For 7 crystals with the rock-salt structure, the lattice parameter a, density of states near the Fermi level and Poisson's ratio given below were calculated with PBEsol in the unnamed plane-wave code.

| crystal | a (Å) | DOS within 0.2 eV of the Fermi level (states/eV per atom) | Poisson's ratio |
|---|---|---|---|
| TiAs | 5.121 | 0.75 | 0.27 |
| LaBi | 6.557 | 0.15 | 0.27 |
| LaSb | 6.453 | 0.15 | 0.27 |
| HfN | 4.502 | 0.30 | 0.26 |
| LaAs | 6.110 | 0.11 | 0.25 |
| LaP | 5.979 | 0.11 | 0.25 |
| ScAs | 5.411 | 0.14 | 0.25 |

The 4 crystals that contain lanthanum have a mean density of states near the Fermi level of 0.13 states/eV per atom, the others one of 0.40 states/eV per atom. Ordered by density of states near the Fermi level, the crystals fall roughly into the same order of Poisson's ratio. One departure from this trend concerns HfN and LaBi. Although the density of states near the Fermi level of HfN is higher (0.30 states/eV per atom versus 0.15 states/eV per atom), its Poisson's ratio is lower (0.26 versus 0.27).